Using UPET with PET-OMat-S, I calculated the formation energy, elastic constant C13 and mean nearest-neighbour distance of 12 crystals of four elements, and these are the values.

```
crystal	formation energy (eV/atom)	C13 (GPa)	mean nearest-neighbour distance (Å)
BaSrIn4Bi4 (P-3m1)	-0.3432	18	3.06
Y2Pd2SiTe (R3m)	-0.9706	53	2.73
GaCoAgAu (P4mm)	0.0009	108	2.61
Mn2FeCuSb2 (R3m)	0.0503	60	2.54
Al2GaIn2As5 (R3m)	-0.3253	30	2.52
MgZn2Se2S (I-4m2)	-0.9048	45	2.45
MgZn2Cd2S5 (R3m)	-0.8461	39	2.42
Li2WSnS6 (R3)	-0.6357	6	2.40
HfTa3Al2C2 (P3m1)	-0.6040	113	2.36
BeAl2SiP4 (I-42m)	-0.4860	59	2.26
Ti2RuC2N (P-3m1)	-0.6415	199	2.14
AlSbPN (P3m1)	-0.0125	41	2.14
```

- The highest formation energy I found is that of Mn2FeCuSb2 (0.0503 eV/atom). The lowest formation energy is that of Y2Pd2SiTe (-0.9706 eV/atom).
- Knowing the formation energy of a crystal here says little about its mean nearest-neighbour distance.
- The 3 crystals that contain sulfur have a mean formation energy of -0.7955 eV/atom, the others one of -0.3702 eV/atom.